Formation energy, maximum atomic spin moment and mean nearest-neighbour distance for a set of crystals of four elements

For 6 crystals of four elements, we calculated the formation energy, maximum atomic spin moment and mean nearest-neighbour distance using r2SCAN as implemented in VASP 6.6.1, and the results are collected here.

| crystal | formation energy (eV/atom) | max. spin moment of an atom (μB) | mean nearest-neighbour distance (Å) |
|---|---|---|---|
| HfTiV2O8 (Pm) | -3.039 | 1.0 | 1.818 |
| BaWMoO6 (P312) | -2.504 | 1.6 | 2.033 |
| RuPb2BiO6 (Fm-3m) | -1.121 | 2.1 | 2.179 |
| Ca2LaRuO6 (R-3) | -2.665 | 2.1 | 2.084 |
| Mn4AlInB4 (Cmmm) | -0.224 | 2.8 | 2.063 |
| SrMnNiAs2 (I-4m2) | -0.792 | 3.6 | 2.604 |

The formation energy is highest for Mn4AlInB4 (-0.224 eV/atom) and lowest for HfTiV2O8 (-3.039 eV/atom). As a general tendency, the formation energy is higher in crystals whose maximum atomic spin moment is larger. An exception appears for Ca2LaRuO6 and BaWMoO6, where Ca2LaRuO6 has the larger maximum atomic spin moment (2.1 μB against 1.6 μB) but a lower formation energy (-2.665 eV/atom against -2.504 eV/atom).